Table of effective electron mass and effective hole mass, calculated with MS2 in GPAW 26.7.0, covering 12 crystals that contain aluminium. All crystal structures had first been relaxed with r2SCAN. Unlike the other columns, the mean atomic mass follows from the formula alone.

```
crystal            structure  electron mass (mₑ)  mean atomic mass (u)  hole mass (mₑ)
AlTlAsP                  R3m               0.047                  84.3             0.1
AlInAg2Te4               I-4               0.097                 108.5             0.2
LuAlGa2Se6                R3               0.117                  81.5             0.8
AlAgTe2                I-42d               0.133                  97.5             0.3
Al2SbP                  P3m1               0.190                  51.7             0.3
AlGaIn2O6                 Cm               0.223                  42.2             2.1
LuAlGa2O6                 R3               0.307                  43.7             2.1
AlB2SbP2                P3m1               0.360                  38.7             0.3
AlPO4                    I-4               0.562                  20.3             4.1
ScAlO3      cubic perovskite               0.616                  24.0             0.7
Al2TeSe4                I4/m               0.725                  71.1             1.0
LaScAl2O6             P4/mmm               0.745                  33.4             0.9
```

- LaScAl2O6 has the largest effective electron mass, at 0.745 mₑ. AlTlAsP has the smallest, at 0.047 mₑ.
- On the whole, crystals with a larger effective electron mass have a lower mean atomic mass, though not without exception.
- Against the trend, Al2TeSe4 has a mean atomic mass of 71.1 u, higher than the 42.2 u of AlGaIn2O6, even though its effective electron mass of 0.725 mₑ is larger than the 0.223 mₑ of AlGaIn2O6.

Not all of these crystals need be possible to make. The calculations do not settle that, and some exist only on paper.